**Computed band gap and maximum atomic spin moment for a set of crystals of space group Fm-3m that contain molybdenum**

Listed below are the band gap and maximum atomic spin moment of 6 crystals of space group Fm-3m that contain molybdenum, as calculated using PW91 and the VASP 6.6.1 code. The crystal structures had previously been relaxed with PBE.

```
crystal    band gap (eV)  max. spin moment of an atom (μB)
Ti3Mo              0.000                               0.6
Cs2ZnMoF6          0.000                               1.7
Cs2CdMoF6          0.000                               1.7
Cs2LiMoF6          1.832                               2.5
Cs2NaMoF6          1.858                               2.5
Cs2TlMoF6          1.713                               2.5
```

For most of the crystals, a larger band gap goes together with a larger maximum atomic spin moment.